### Table of density, mean nearest-neighbour distance, elastic constant C13 and electron mean free path at 300 K for crystals of space group P4/mmm

The table lists 11 crystals of space group P4/mmm. For each, it gives the density, mean nearest-neighbour distance, elastic constant C13 and electron mean free path at 300 K. The values were calculated with PBEsol in the unnamed plane-wave code.

```
crystal,density (g/cm³),mean nearest-neighbour distance (Å),C13 (GPa),electron mean free path at 300 K (nm)
HfTiN2,10.08,2.1831,118.68,3.56
Ti2NiMo,7.30,2.6416,112.90,3.67
TaAl5CuW,7.87,2.6617,75.25,4.44
NbCu6Mo,9.34,2.5338,180.54,4.53
TiAgIr2,15.33,2.7244,202.92,4.62
Ti3AlRu2,7.05,2.6399,149.82,4.69
TiNbC2,6.52,2.1821,112.52,6.37
TiAl5Ir,5.54,2.5804,84.53,7.17
TiAl6W,5.42,2.6814,55.99,7.86
Ti2NbAl5,4.26,2.7633,69.94,9.16
Al2CoRu,7.23,2.5052,143.57,12.28
```

- A higher density generally went with a higher elastic constant C13. This was a tendency, not a strict rule.
- The tendency failed for TaAl5CuW and Ti3AlRu2. TaAl5CuW had a higher density (7.87 g/cm³ against 7.05 g/cm³). But its elastic constant C13 of 75.25 GPa was lower than the 149.82 GPa of Ti3AlRu2.
- The elastic constant C13 was highest for TiAgIr2 (202.92 GPa) and lowest for TiAl6W (55.99 GPa).